Calculated refractive index and band gap of crystals that contain magnesium

The table holds calculated refractive index and band gap of 7 crystals that contain magnesium. Method: PBEsol. Program: VASP.

| crystal | structure | long-wavelength refractive index | band gap (eV) |
|---|---|---|---|
| Mg2TiGeO6 | C2/m | 2.2 | 2.24 |
| SrMgTi2O6 | Fm-3m | 2.5 | 1.91 |
| CaMg3F8 | Pm-3m | 1.5 | 6.18 |
| MgSiO3 | Imm2 | 1.8 | 4.56 |
| MgCrO4 | I4_1/amd | 2.0 | 1.97 |
| Mg4H7F | Amm2 | 1.9 | 3.74 |
| MgC2 | I4/mmm | 2.1 | 1.31 |

The band gap is largest for CaMg3F8 (6.18 eV) and smallest for MgC2 (1.31 eV). Where the refractive index is higher, the band gap is mostly smaller. Mg2TiGeO6 and MgCrO4 break the trend. The refractive index is higher for Mg2TiGeO6 (2.2) than for MgCrO4 (2.0). The band gap is larger for Mg2TiGeO6 (2.24 eV) than for MgCrO4 (1.97 eV).